## Crystals that contain oxygen: Young's modulus and minimum direct gap

Below you find the Young's modulus and minimum direct gap of 16 crystals that contain oxygen. None of these values were measured. They were calculated with PBEsol in GPAW 26.7.0.

| crystal | Young's modulus (GPa) | minimum direct gap (eV) |
|---|---|---|
| ScTaO4 (I-4m2) | 152.5 | 3.0 |
| SnSiO4 (I4_1md) | 262.2 | 2.4 |
| CaO (rock salt) | 194.7 | 4.0 |
| CaZrSeO2 (P4/mmm) | 150.4 | 2.4 |
| ZnSiO3 (R32) | 234.0 | 3.6 |
| SrHf2SnO6 (P4/mmm) | 242.0 | 3.0 |
| SiO2 (I-4m2) | 76.5 | 5.8 |
| TiCO4 (F-43m) | 96.2 | 3.8 |
| HfGeO4 (P-42_1m) | 294.2 | 2.4 |
| HfO2 (I4_1/amd) | 132.4 | 4.6 |
| ScTaO4 (Cmmm) | 248.6 | 2.6 |
| ZnSiO3 (R3c) | 362.8 | 3.7 |
| CsLuC2O6 (C2/c) | 58.4 | 4.6 |
| SrHf2PbO6 (P4/mmm) | 253.3 | 3.2 |
| Sr2InPO6 (Fm-3m) | 247.1 | 1.4 |
| AlPO4 (I-4) | 46.7 | 5.7 |

A pattern appears when we sort by Young's modulus. As the Young's modulus becomes higher, the minimum direct gap mostly becomes smaller. Some crystals may break the pattern. Be careful with this trend. For ZnSiO3 (R3c), the Young's modulus is 362.8 GPa and the minimum direct gap is 3.7 eV. For CaZrSeO2, the Young's modulus is 150.4 GPa and the minimum direct gap is 2.4 eV. Here the higher Young's modulus comes with a minimum direct gap that is larger.